## Films that contain gallium: band gap, electron affinity, ionisation energy and mean nearest-neighbour distance

Listed here are 8 films that contain gallium together with their band gap, electron affinity, ionisation energy and mean nearest-neighbour distance, each obtained from a PBE calculation in the unnamed plane-wave code.

```
crystal           crystal structure                    film  band gap (eV)  electron affinity (eV)  ionisation energy (eV)  mean nearest-neighbour distance (Å)
Ga3InP4(11-20)                 P3m1                   5.9 Å          1.145                    4.45                   5.591                               2.3782
LiGaTe2(11-20)                  R3m                  11.0 Å          0.681                    4.53                   5.209                               2.5978
Ga2In3As2P3(010)                 Cm                   6.2 Å          0.565                    4.55                   5.113                               2.4627
GaIn3As4(11-20)                 R3m                   8.6 Å          0.850                    4.08                   4.928                               2.5888
Al2Ga2AsN3(010)                  Cm                   8.4 Å          0.927                    3.93                   4.859                               1.9572
Ga3InSb4(11-20)                 R3m                  11.2 Å          0.450                    4.06                   4.511                               2.7007
GaSb(110)                         –  9 Å, Sb at the surface          0.383                    3.92                   4.299                               2.6542
Sc3GaN4(100)                 I4/mmm                   9.0 Å          0.957                    2.88                   3.842                               2.1617
```

The ionisation energy and the electron affinity tend to rise together: a higher ionisation energy usually comes with a larger electron affinity. Ga3InP4(11-20) goes against this trend. Its ionisation energy is higher than that of Ga2In3As2P3(010), 5.591 eV against 5.113 eV. Yet its electron affinity is smaller, 4.45 eV against 4.55 eV.